# Computed mean nearest-neighbour distance, surface energy and work function of films that contain phosphorus

Below are 10 films that contain phosphorus. For each one, the table shows the mean nearest-neighbour distance, surface energy and work function that come out of our PBE calculations in Quantum ESPRESSO 7.5.

<table>
<tr><th>crystal</th><th>crystal structure</th><th>film</th><th>mean nearest-neighbour distance (Å)</th><th>surface energy (J/m²)</th><th>work function (eV)</th></tr>
<tr><td>WP(100)</td><td>Pnma</td><td>5.8 Å</td><td>2.442</td><td>2.19</td><td>5.04</td></tr>
<tr><td>WP2(010)</td><td>Cmc2_1</td><td>22.4 Å</td><td>2.286</td><td>1.41</td><td>4.93</td></tr>
<tr><td>TaVP2(010)</td><td>Imm2</td><td>4.9 Å</td><td>2.392</td><td>2.71</td><td>4.71</td></tr>
<tr><td>TaNbP2(010)</td><td>Cm</td><td>8.3 Å</td><td>2.475</td><td>2.72</td><td>4.64</td></tr>
<tr><td>SnP(100)</td><td>I4mm</td><td>7.7 Å</td><td>2.596</td><td>0.55</td><td>4.59</td></tr>
<tr><td>Nb4PBr(110)</td><td>P4mm</td><td>7.1 Å</td><td>2.597</td><td>0.99</td><td>4.30</td></tr>
<tr><td>NbP(11-20)</td><td>WC type</td><td>8.3 Å</td><td>2.493</td><td>2.32</td><td>4.04</td></tr>
<tr><td>Nb2AsP(010)</td><td>Pc</td><td>9.6 Å</td><td>2.519</td><td>1.86</td><td>3.97</td></tr>
<tr><td>HfP(001)</td><td>rock salt</td><td>13.1 Å</td><td>2.564</td><td>0.75</td><td>3.72</td></tr>
<tr><td>CaAg2P2(100)</td><td>I4/mmm</td><td>4.2 Å</td><td>2.520</td><td>0.68</td><td>3.27</td></tr>
</table>

If we scan the work function column, WP(100) comes out on top and CaAg2P2(100) ends up at the bottom. When the work function goes up, the mean nearest-neighbour distance mostly goes down. Take SnP(100) and Nb2AsP(010). The work function of SnP(100) is larger, 4.59 eV against 3.97 eV, but its mean nearest-neighbour distance, 2.596 Å, is larger than that of Nb2AsP(010), 2.519 Å.